We calculated the effective hole mass and electron affinity of 6 sheets that contain antimony with PBE+D3(BJ), using GPAW, and collected the results in the table below.

| crystal | form | hole mass (mₑ) | electron affinity (eV) |
|---|---|---|---|
| SbAsI6 | 2 layers | 1.094 | 4.0 |
| BiSbTe2S | single layer | 0.277 | 4.3 |
| Sb2Te2Se | 2 layers | 0.225 | 4.3 |
| Sb4Te3Se3 | 2 layers | 0.242 | 4.6 |
| AgSbBr4 | 2 layers | 1.360 | 4.6 |
| Bi3SbTe3Se3 | single layer | 0.473 | 4.7 |

The range of electron affinity runs from 4.0 eV for SbAsI6 up to 4.7 eV for Bi3SbTe3Se3. Sorting by effective hole mass leaves the electron affinity scattered without a visible pattern. Crystals that contain selenium (3 of them) average 4.5 eV in electron affinity, against 4.3 eV for the remainder.